**Crystals that contain mercury: extinction coefficient at 193 nm, formation energy and refractive index at 589 nm**

This data set contains 8 crystals that contain mercury. For each, VASP 6.6.1 with PBEsol provides the calculated extinction coefficient at 193 nm, formation energy and refractive index at 589 nm.

| crystal | structure | extinction coefficient at 193 nm | formation energy (eV/atom) | refractive index at 589 nm |
|---|---|---|---|---|
| HgS | P6_3/mmc | 1.590 | −0.085 | 2.8 |
| Cu2HgSnSe4 | I-4 | 2.079 | −0.255 | 3.0 |
| Zn3Hg2TeS4 | R3m | 1.877 | −0.453 | 3.0 |
| HgSe | P6_3/mmc | 1.612 | −0.087 | 3.2 |
| Cu2HgSnTe4 | I-4 | 2.115 | −0.117 | 3.3 |
| HgTe | P6_3/mmc | 1.571 | 0.005 | 3.8 |
| HgS | rock salt | 1.476 | −0.055 | 4.1 |
| Mg2HgAs2 | P3m1 | 2.218 | −0.351 | 4.6 |

The refractive index at 589 nm ranges from 2.8 for HgS (P6_3/mmc) to 4.6 for Mg2HgAs2. Across these crystals, the refractive index at 589 nm and the formation energy do not relate in any obvious pattern. The refractive index at 589 nm climbs at each step of the series HgS (P6_3/mmc) 2.8, HgSe 3.2, HgTe 3.8, in which one element descends its group.

These results describe crystals that may or may not be made in practice, and some of them exist only on paper.